# Films that contain germanium, with electron affinity, ionisation energy and minimum direct gap

Each of the 9 films that contain germanium in this table has its electron affinity, ionisation energy and minimum direct gap given, calculated with HSE06@PBE in GPAW. The crystal structures were relaxed beforehand with PBE, a different method from the one used here.

| crystal | crystal structure | film | electron affinity (eV) | ionisation energy (eV) | minimum direct gap (eV) |
|---|---|---|---|---|---|
| SiGe(110) | zinc blende | 5.9 Å, H-capped | 2.92 | 5.098 | 2.17 |
| MgGeP2(110) | I-42d | 4.1 Å | 4.03 | 6.085 | 2.13 |
| HfGeO4(100) | Cmmm | 13.2 Å | 6.45 | 9.151 | 2.70 |
| GeO2(001) | P4_12_12 | 11.0 Å | 5.84 | 9.501 | 3.66 |
| Si3Ge(001) | P2/m | 6.8 Å, H-capped | 3.28 | 5.005 | 1.73 |
| MgGeO3(100) | C2/m | 11.6 Å | 4.81 | 8.194 | 3.39 |
| Si2Ge3Sn(100) | I-4m2 | 6.1 Å, H-capped | 3.18 | 4.853 | 1.67 |
| GeSiC2(110) | I-42d | 7.9 Å, H-capped | 2.23 | 5.420 | 3.25 |
| Ge5Te4S(010) | Cm | 4.2 Å | 3.76 | 4.998 | 1.28 |

The minimum direct gap ranges from 1.28 eV for Ge5Te4S(010) up to 3.66 eV for GeO2(001). Crystals with a larger minimum direct gap mostly have a higher ionisation energy too. SiGe(110) and MgGeP2(110) go against this. SiGe(110) has the larger minimum direct gap, 2.17 eV to 2.13 eV, while its ionisation energy of 5.098 eV is lower than the 6.085 eV of MgGeP2(110). Averaged over the 3 crystals that contain oxygen, the minimum direct gap is 3.25 eV. Over the remaining ones it is 2.04 eV.